The table lists the bulk modulus and static permittivity of 7 crystals of two elements. All values were calculated with PBEsol in ABINIT 10.8.3.

```
crystal,bulk modulus (GPa),static relative permittivity
SiC (zinc blende),221.39,10
AlN (zinc blende),200.79,8
BP (zinc blende),168.84,9
AlP (zinc blende),86.71,10
MgSe (rock salt),65.75,17
LiH (rock salt),37.14,14
LiBr (rock salt),28.58,13
```

In most pairs of crystals, the one with the higher static permittivity has the lower bulk modulus. Check MgSe and LiBr for yourself. MgSe has the higher static permittivity (17, against 13 for LiBr), yet its bulk modulus (65.75 GPa) is higher than that of LiBr (28.58 GPa). Of the crystals listed, 3 have the rock-salt structure. Their bulk modulus averages 43.82 GPa, against 169.43 GPa for the others.